Summary of bulk modulus, Poisson's ratio, band gap and elastic constant C44 for crystals that contain silicon

We calculated the bulk modulus, Poisson's ratio, band gap and elastic constant C44 of 6 crystals that contain silicon with r2SCAN+rVV10, using VASP, and the results are given below.

```
crystal    structure  bulk modulus (GPa)  Poisson's ratio  band gap (eV)  C44 (GPa)
SiC      zinc blende              229.09           0.1565           1.69      263.7
CrSi2         P6_422              222.46           0.1830           0.58      171.9
MoSi2         P6_222              225.16           0.2028           0.15      158.1
Ni3Si     Cu3Au type              241.87           0.2864           0.00      152.7
SiGeSn2        P-4m2               62.34           0.2402           0.29       48.9
SiPbC2         P-6m2               70.06           0.3351           0.00        4.5
```

On the whole, the band gap fell as the Poisson's ratio rose, though not in every case. This did not hold for SiGeSn2 and MoSi2. SiGeSn2 had a higher Poisson's ratio (0.2402, against 0.2028 for MoSi2), and yet its band gap was larger: 0.29 eV against 0.15 eV.